Calculated volume per atom and formation energy are given for 8 crystals of three elements. The calculations were done with PBEsol in the unnamed code.

```
crystal     structure  volume per atom (Å³)  formation energy (eV/atom)
ZrAl4Cu          Cmme                 17.07                      −0.038
CsTe2S6          R-3m                 29.62                      −0.005
Fe2TeO6      P4_2/mnm                  9.78                      −1.196
Ta6CN2           P312                 13.23                      −0.938
Ti8Si5Ge3        P2/m                 14.72                      −0.584
Sc3AlN4         Pm-3m                 10.57                      −1.776
Si2GeC             Cm                 14.91                       0.289
Co3Pt2Si10       C2/m                 13.78                      −0.559
```

When the crystals are compared, a higher formation energy is usually matched by a larger volume per atom. Fe2TeO6 is an exception. Its formation energy is higher than that of Sc3AlN4 (−1.196 eV/atom against −1.776 eV/atom). Yet its volume per atom, 9.78 Å³, is smaller than that of Sc3AlN4, 10.57 Å³. The formation energy ranges from −1.776 eV/atom for Sc3AlN4 to 0.289 eV/atom for Si2GeC.